### Table of maximum atomic spin moment, volume per atom and formation energy for crystals of space group P-3m1

The table lists maximum atomic spin moment, volume per atom and formation energy for 8 crystals of space group P-3m1. All values were calculated with PBE in VASP 6.6.1.

```
crystal    max. spin moment of an atom (μB)  volume per atom (Å³)  formation energy (eV/atom)
MnCrBi2                                3.66                  23.6                        0.30
MnFe3Co2                               2.63                  11.5                        0.03
ZrTiFeCo3                              1.92                  13.2                       −0.30
ScVFe4                                 1.80                  12.9                       −0.14
Nb2Fe3Si                               1.60                  13.3                       −0.42
ScHfCr4                                0.00                  14.9                        0.04
ZrTiCr4                                0.00                  14.3                       −0.04
V2Ga3Cd9                               0.00                  20.9                        0.05
```

Of these crystals, MnCrBi2 has the largest volume per atom, at 23.6 Å³. MnFe3Co2 has the smallest volume per atom, at 11.5 Å³. Crystals with a larger volume per atom mostly have a higher formation energy too. Not every pair fits. For Nb2Fe3Si the volume per atom is 13.3 Å³, for MnFe3Co2 it is 11.5 Å³, so Nb2Fe3Si has the larger volume per atom. Its formation energy, −0.42 eV/atom, is still lower than that of MnFe3Co2, 0.03 eV/atom. The mean volume per atom is 12.7 Å³ for the 4 crystals that contain iron and 18.4 Å³ for the rest.

Densities from PBE are usually slightly too low. This is because its volumes are slightly larger than measured.